**Crystals that contain tantalum, calculated density and volume per atom**

The table lists the density and volume per atom of 18 crystals that contain tantalum, calculated with PET-OMAD-S in UPET. Unlike the other columns, the mean atomic mass is not a result of the calculations but of the formula.

| crystal | structure | density (g/cm³) | volume per atom (Å³) | mean atomic mass (u) |
|---|---|---|---|---|
| TiTaGe2O6 | Fm-3m | 6.526 | 11.961 | 47.0 |
| HfTa6C7 | Immm | 14.416 | 11.093 | 96.3 |
| Li2ScTaS4 | P2/m | 4.691 | 16.283 | 46.0 |
| HfTaCN | Pmn2_1 | 13.856 | 11.548 | 96.4 |
| Ta2NbWO8 | P2/m | 9.227 | 11.497 | 63.9 |
| TiTaN | P31m | 10.751 | 12.501 | 80.9 |
| ZrTa2C3 | I4/mmm | 11.837 | 11.437 | 81.5 |
| Ta2N | R-3m | 15.858 | 13.120 | 125.3 |
| TaAg | P4/nmm | 13.941 | 17.201 | 144.4 |
| TaGaC2 | P6_3mc | 8.530 | 13.369 | 68.7 |
| HfTaVC3 | P3m1 | 11.668 | 10.588 | 74.4 |
| TaAlSiC | R3m | 7.917 | 13.005 | 62.0 |
| Ta2Nb4N3 | C2/m | 10.861 | 13.175 | 86.2 |
| ZrTiTa2W2 | Pmma | 13.689 | 17.562 | 144.8 |
| ZrTi2TaSi4Ge4 | C222 | 6.945 | 15.358 | 64.2 |
| TaNb3Sb2As2 | Cm | 9.339 | 18.958 | 106.6 |
| TaSi5Ge6 | Pmm2 | 4.787 | 21.887 | 63.1 |
| HfTaMo2 | P4/mmm | 13.457 | 17.008 | 137.8 |

The volume per atom is largest for TaSi5Ge6 (21.887 Å³) and smallest for HfTaVC3 (10.588 Å³). Volume per atom and density appear unrelated in these data. Density is the mean atomic mass divided by the volume per atom. With mass in u and volume in Å³, multiplying by 1.6605 gives g/cm³. For the 6 crystals that contain carbon, the volume per atom averages 11.840 Å³. For the remaining crystals it averages 15.543 Å³. Similar volume per atom, different density: Ta2N has 13.120 Å³ and 15.858 g/cm³, Ta2Nb4N3 has 13.175 Å³ and 10.861 g/cm³.